### Results for crystals of four elements: volume per atom and density

For 8 crystals of four elements, the volume per atom and density were calculated with PET-OMAD-S, using UPET 0.3.1, and are collected in the table below. The mean atomic mass in the table is fixed by the formula of each crystal, so no calculation is needed for it.

| crystal | volume per atom (Å³) | density (g/cm³) | mean atomic mass (u) |
|---|---|---|---|
| Al3Cu2AgO6 (C2/m) | 10.3 | 5.6 | 34.3 |
| SrSnB2O6 (R-3) | 11.9 | 4.5 | 32.4 |
| Ti2AlMoC2 (P6_3mc) | 12.1 | 5.5 | 40.4 |
| YSc2In2N5 (I4/mmm) | 12.4 | 6.4 | 47.8 |
| B8SbAsP6 (Amm2) | 12.4 | 3.9 | 29.3 |
| SrHf2SnO6 (P4/mmm) | 13.7 | 8.0 | 65.9 |
| TaVSiGe (Pmmm) | 14.7 | 9.4 | 83.2 |
| Al2Ga3Sb3As2 (R3m) | 26.2 | 4.9 | 77.8 |

Crystals with a larger volume per atom tend to have a higher mean atomic mass as well, though not without exception. An exception can be seen in B8SbAsP6 and Al3Cu2AgO6. With a volume per atom of 12.4 Å³ against 10.3 Å³, B8SbAsP6 has the larger volume per atom, and still its mean atomic mass is lower: 29.3 u against 34.3 u for Al3Cu2AgO6. Of the crystals in the table, Al2Ga3Sb3As2 has the largest volume per atom (26.2 Å³) and Al3Cu2AgO6 has the smallest volume per atom (10.3 Å³).

Some of these crystals exist only on paper, and calculations like these do not show which of them can be made.